**Computed electron affinity, ionisation energy and mean nearest-neighbour distance for films that contain zinc**

Here are the electron affinity, ionisation energy and mean nearest-neighbour distance of 16 films that contain zinc. None of these values is taken from experiment: each comes from my own PBEsol calculation in VASP 6.6.1.

```
crystal,crystal structure,film,electron affinity (eV),ionisation energy (eV),mean nearest-neighbour distance (Å)
ZnSiO3(100),C2/m,5.9 Å,4.3,6.88,1.8093
Zn6TeSe3S2(100),C2,17.9 Å,4.0,5.47,2.3622
Zn2SiO4(010),Pbam,14.1 Å,3.7,5.68,1.8397
ZnTe(10-10),P6_422,9.9 Å,3.9,4.83,2.6033
LuZnCuAs2(11-20),P3m1,8.1 Å,3.6,4.14,2.4890
ZnO(001),rock salt,6.4 Å,4.4,5.13,2.1195
Zn3Se2S(100),Cmc2_1,5.9 Å,3.6,6.09,2.3459
ZnSnO3(001),C2/m,22.6 Å,6.1,7.78,1.9725
Zn3HgS4(11-20),P3m1,9.6 Å,4.1,5.80,2.3085
ZnAlAsSe(11-20),R3m,6.0 Å,4.6,5.56,2.4087
ZrZnO3(11-20),R3c,5.3 Å,3.7,6.63,1.9507
Zn2CdSeS2(11-20),P3m1,5.9 Å,3.9,5.87,2.3385
KLiZnS2(100),I-4m2,3.9 Å,2.2,4.79,2.4120
ZnGeN2(010),Pna2_1,9.6 Å,4.4,6.04,1.8623
MgZn2CdTe4(010),Cm,4.4 Å,3.1,5.50,2.6087
ZnCd4Te4Se(11-20),R3m,8.9 Å,3.9,5.35,2.6686
```

Among these crystals, the ionisation energy of ZnSnO3(001) is highest, at 7.78 eV, while that of LuZnCuAs2(11-20) is lowest, at 4.14 eV. In most cases, the crystal with the larger mean nearest-neighbour distance has the lower ionisation energy. I note an exception in Zn3Se2S(100) and Zn2SiO4(010): Zn3Se2S(100) has the larger mean nearest-neighbour distance (2.3459 Å, against 1.8397 Å for Zn2SiO4(010)), while its ionisation energy of 6.09 eV is higher than the 5.68 eV of Zn2SiO4(010). Of the crystals in the table, 5 contain oxygen. Their mean ionisation energy is 6.42 eV, against 5.40 eV for the remaining ones.